Calculated values of the Fermi velocity and density of states near the Fermi level for 10 crystals of space group P-4m2 are summarized below. The calculations used PBE as implemented in Quantum ESPRESSO. The crystal structures had been relaxed with PBEsol before these calculations. Only the mean atomic mass is not a computed quantity here, as it is determined by the formula.

```
crystal	mean atomic mass (u)	mean Fermi velocity (×10⁵ m/s)	DOS within 0.2 eV of the Fermi level (states/eV per atom)
CdCoO2	50.84	1.679	0.50
CdCuO2	51.99	4.790	0.25
CuAsTe2	98.42	4.042	0.29
InAuSb2	138.83	6.863	0.49
MoSiC2	37.01	3.857	0.67
GaSbAs2	85.33	5.435	0.48
HfTaC2	95.87	6.019	0.33
WSiC2	58.99	4.035	0.68
TiVC2	30.71	3.783	0.49
Mn2NCl	39.83	2.309	0.65
```

Of all entries, InAuSb2 shows the highest Fermi velocity and CdCoO2 the lowest, at 6.863 ×10⁵ m/s and 1.679 ×10⁵ m/s respectively. Crystals with a higher Fermi velocity tend to have a higher mean atomic mass as well, although the trend is not strict. Compared with CdCoO2, MoSiC2 has a higher Fermi velocity (3.857 ×10⁵ m/s versus 1.679 ×10⁵ m/s) but a mean atomic mass that is lower (37.01 u versus 50.84 u), contrary to the general tendency. The tendency likewise fails for GaSbAs2 and CuAsTe2. At 5.435 ×10⁵ m/s, the Fermi velocity of GaSbAs2 is higher than the 4.042 ×10⁵ m/s of CuAsTe2, while its mean atomic mass, at 85.33 u, is lower than that of CuAsTe2 (98.42 u).